### Table: minimum direct gap, formation energy and volume per atom of crystals that contain barium

Values of minimum direct gap, formation energy and volume per atom were calculated for 10 crystals that contain barium using PBEsol in Quantum ESPRESSO 7.5 and are tabulated here.

```
crystal,minimum direct gap (eV),formation energy (eV/atom),volume per atom (Å³)
BaBr2 (fluorite),4.67,-2.4037,36.7
Ba2InSbTe5 (Cmc2_1),0.79,-0.9261,35.2
Ba2ZnN2 (I4/mmm),0.44,-0.5340,21.9
Ba2In2O5 (Pmm2),1.40,-2.0486,16.6
Ba3SrNb2O9 (P-3m1),3.07,-2.9968,15.4
BaHf2O5 (C2/m),3.91,-3.4511,14.8
BaNbNO2 (P4mm),1.18,-2.3537,14.2
BaNaHfBiO6 (F-43m),1.41,-2.2593,14.2
BaNaTiBiO6 (F-43m),0.73,-2.1144,13.2
BaAl2SnO6 (I-42m),0.85,-2.4360,11.0
```

Crystals with a higher formation energy tend to have a smaller minimum direct gap, though not without exception. One exception is BaNaHfBiO6 compared with BaAl2SnO6. Its formation energy of -2.2593 eV/atom exceeds the -2.4360 eV/atom of BaAl2SnO6, while its minimum direct gap of 1.41 eV is larger than the 0.85 eV of BaAl2SnO6. The tendency also fails for BaBr2 relative to Ba3SrNb2O9. The formation energy of BaBr2 is higher (-2.4037 eV/atom compared with -2.9968 eV/atom), whereas its minimum direct gap is larger, with 4.67 eV compared with 3.07 eV. The minimum direct gap ranges from 0.44 eV for Ba2ZnN2 to 4.67 eV for BaBr2.